## Calculated substitution energy and density of states near the Fermi level of point defects in crystals that contain germanium

We calculate the substitution energy and density of states near the Fermi level of 9 point defects in crystals that contain germanium with PBE, using VASP, and collect the results in the table below.

```
crystal     crystal structure                      defect  substitution energy (eV)  DOS within 0.4 eV of the Fermi level (states/eV per atom)
Si5GeC4                  Imm2   P-doped, cell of 30 atoms                     1.041                                                       0.10
Si3Ge3C2                  R3m  Ga-doped, cell of 32 atoms                    -0.716                                                       0.09
Si2GeC                   Pmm2  Sb-doped, cell of 32 atoms                     1.446                                                       0.15
Pd2SiGe                Pmc2_1  Zn-doped, cell of 32 atoms                    -0.220                                                       0.27
Si3Ge4Sn2C               Imm2  Al-doped, cell of 30 atoms                    -0.049                                                       0.17
SiGe2Sn3                 P3m1  Sb-doped, cell of 24 atoms                     0.083                                                       0.20
Ge2Sn3C                  P3m1  Sb-doped, cell of 24 atoms                     0.230                                                       0.20
Ge7C                    P-43m   N-doped, cell of 32 atoms                    -0.176                                                       0.16
CoNiSi3Ge                 R3m  Al-doped, cell of 24 atoms                     2.610                                                       0.33
```

Al-doped CoNiSi3Ge shows the highest density of states near the Fermi level in the table, at 0.33 states/eV per atom, while Ga-doped Si3Ge3C2 has the lowest, at 0.09 states/eV per atom. Across the table, substitution energy and density of states near the Fermi level vary without a clear pattern between them. On average, the density of states near the Fermi level comes to 0.15 states/eV per atom for the 6 crystals that contain carbon and to 0.27 states/eV per atom for the rest. All defects here carry no charge. We take their energies for atoms exchanged with the pure elements.